Results for crystals that contain oxygen: band gap on the k-point mesh and net spin moment per atom

For 9 crystals that contain oxygen, I calculated the band gap on the k-point mesh and net spin moment per atom with r2SCAN as implemented in VASP. The results are collected in the following table. The structures used here are those obtained from an earlier relaxation with PBE+U. Zero stands for any gap under 0.1 eV. The mean atomic mass follows from the formula alone and is not a result of the calculations.

```
crystal      structure  gap on the k-point mesh (eV)  mean atomic mass (u)  net moment per atom (μB)
Ba3MnOs2O9        P3m1                           0.0                 66.09                      0.35
Ni2WO6        P4_2/mnm                           0.0                 44.14                      0.22
BaCoGe2O6         C2/c                           1.8                 43.75                      0.00
Ba4MgCr5O15       P2/m                           0.0                 42.94                      0.40
KNb2VO7         Pmc2_1                           1.2                 35.26                      0.18
SrTi2Mn2O9        Pmmn                           0.9                 31.23                      0.43
V4Co2O9F3           C2                           0.5                 29.03                      0.50
K2Na4MnO5         Cmcm                           1.1                 25.42                      0.25
MnSi2O5           C2/c                           3.6                 23.89                      0.00
```

There is a general tendency for the net spin moment per atom to be smaller when the band gap on the k-point mesh is larger. This does not hold for SrTi2Mn2O9 and Ni2WO6. Although the band gap on the k-point mesh of SrTi2Mn2O9 is larger (0.9 eV compared with 0.0 eV), its net spin moment per atom of 0.43 μB is larger than the 0.22 μB of Ni2WO6.

Whether all of these crystals can be prepared is not something these calculations show. Several exist only as hypothetical structures.